# Computed surface energy and mean nearest-neighbour distance across films with (100) faces

The table below lists surface energy and mean nearest-neighbour distance for 8 films with (100) faces, all calculated at the PET-MAD-S 1.6 level with UPET.

| crystal | crystal structure | film | surface energy (J/m²) | mean nearest-neighbour distance (Å) |
|---|---|---|---|---|
| NbAlO4(100) | C2/m | 11.7 Å | 1.6 | 1.86 |
| YB4(100) | P4/mbm | 10.6 Å | 2.5 | 1.88 |
| ZrTiN(100) | Cmmm | 6.9 Å | 2.2 | 2.12 |
| ZnCl2(100) | Pna2_1 | 6.4 Å | 0.2 | 2.25 |
| AlCu3(100) | Pmmn | 6.4 Å | 1.6 | 2.55 |
| ZrTiSi2Ge2(100) | C2 | 6.5 Å | 1.5 | 2.57 |
| Ta2WMo2(100) | C2/m | 19.6 Å | 3.0 | 2.69 |
| LaYSi(100) | I4/mmm | 6.7 Å | 1.1 | 3.04 |

In this table, mean nearest-neighbour distance and surface energy show no clear relation to each other. The highest surface energy in the table belongs to Ta2WMo2(100), at 3.0 J/m², and the lowest to ZnCl2(100), at 0.2 J/m².